# Densities of states near the Fermi level of crystals of three elements

The following table contains calculated values of densities of states near the Fermi level for 6 crystals of three elements. The calculations were carried out in CP2K 2026.2 with PBE+D3. The crystal structures used here had been relaxed beforehand with a different method, r2SCAN. The column of mean atomic mass was not produced by the calculations. It is simply worked out from the formula.

| crystal | DOS within 0.2 eV of the Fermi level (states/eV per atom) | mean atomic mass (u) |
|---|---|---|
| Zn3Ag3Ge2 (Pmm2) | 0.323 | 83.13 |
| ZnAg6Sn (Pmm2) | 0.331 | 103.91 |
| Cd4SeS3 (C2/m) | 0.062 | 78.10 |
| InAu2Sb3 (Imm2) | 0.437 | 145.67 |
| HgNO3 (R3m) | 0.246 | 52.52 |
| Li3Ag3Sn2 (R3m) | 0.250 | 72.73 |

Of all crystals in the table, InAu2Sb3 has the highest density of states near the Fermi level, 0.437 states/eV per atom, while Cd4SeS3 has the lowest density of states near the Fermi level, 0.062 states/eV per atom. It can be seen that density of states near the Fermi level and mean atomic mass mostly rise together: the crystals with a higher density of states near the Fermi level usually have a higher mean atomic mass. The trend does not hold everywhere. Compared with Cd4SeS3, HgNO3 has a higher density of states near the Fermi level (0.246 states/eV per atom against 0.062 states/eV per atom), but its mean atomic mass is lower (52.52 u against 78.10 u).